Computed elastic constant C44, bulk modulus and mean nearest-neighbour distance for crystals of two elements

Listed below are 12 crystals of two elements together with their elastic constant C44, bulk modulus and mean nearest-neighbour distance, as calculated with MACE-MPA-0 using MACE.

| crystal | C44 (GPa) | bulk modulus (GPa) | mean nearest-neighbour distance (Å) |
|---|---|---|---|
| ThS (rock salt) | 21 | 114.30 | 2.8619 |
| GeSn9 (R3m) | 10 | 36.67 | 2.7939 |
| CuPt8 (I4/mmm) | 84 | 241.68 | 2.7406 |
| Cu2Ag3 (P4/nmm) | 50 | 92.89 | 2.7173 |
| ScS (rock salt) | 39 | 105.25 | 2.6019 |
| TiGe (rock salt) | 18 | 128.04 | 2.5697 |
| MnCo (CsCl type) | 140 | 179.56 | 2.4896 |
| VSi2 (P6_222) | 132 | 224.75 | 2.4745 |
| Nb2Se5 (I4/mmm) | 5 | 33.03 | 2.4688 |
| ZnO (zinc blende) | 65 | 129.42 | 2.0059 |
| GeO2 (P3_121) | 32 | 41.23 | 1.7625 |
| Si3N4 (P31c) | 124 | 222.82 | 1.7382 |

For most pairs of crystals, the one with the higher elastic constant C44 also has the higher bulk modulus. The comparison of Cu2Ag3 with TiGe departs from the trend: the elastic constant C44 is 50 GPa for Cu2Ag3 and 18 GPa for TiGe, but the bulk modulus is 92.89 GPa and 128.04 GPa, so Cu2Ag3 has the lower value. The elastic constant C44 ranges from 5 GPa for Nb2Se5 to 140 GPa for MnCo. Averaged over the 3 crystals that contain germanium, the elastic constant C44 is 20 GPa. For the remaining crystals the mean is 73 GPa.